## Crystals of space group R-3m and their Debye temperature and heat capacity at 300 K

For 16 crystals of space group R-3m, we compute the Debye temperature and heat capacity at 300 K with PET-OMAD-S, using UPET, and collect the results in the table below.

| crystal | elastic Debye temperature (K) | isobaric heat capacity at 300 K (J/(K·mol of atoms)) |
|---|---|---|
| TlSbTe2 | 160.13 | 25.8 |
| NaYSe2 | 265.10 | 25.0 |
| K4HgP2 | 169.88 | 25.0 |
| RbLaS2 | 226.26 | 24.8 |
| RbLaSe2 | 195.87 | 24.7 |
| Ir | 415.14 | 24.4 |
| Rh | 485.74 | 23.8 |
| Li3In2 | 271.97 | 23.5 |
| Ba2CuBrO2 | 185.88 | 22.8 |
| NaScO2 | 655.52 | 20.6 |
| LiCoO2 | 692.36 | 18.4 |
| CoPtO2 | 458.14 | 17.7 |
| YHf2B6 | 689.48 | 17.1 |
| ZrHf2B6 | 709.02 | 16.8 |
| Zr2HfB6 | 775.88 | 16.8 |
| TiV2B6 | 1114.93 | 15.1 |

The heat capacity at 300 K and the Debye temperature mostly move in opposite directions: a higher heat capacity at 300 K usually comes with a lower Debye temperature. The trend breaks for NaYSe2 and Ba2CuBrO2. Although the heat capacity at 300 K of NaYSe2 is higher (25.0 J/(K·mol of atoms), compared with 22.8 J/(K·mol of atoms) for Ba2CuBrO2), the Debye temperature of NaYSe2 is higher (265.10 K, compared with 185.88 K). For the Debye temperature, we find a mean of 822.33 K among the 4 crystals that contain boron and a mean of 348.50 K among the others. The highest Debye temperature we find is that of TiV2B6, 1114.93 K, and the lowest Debye temperature is that of TlSbTe2, 160.13 K.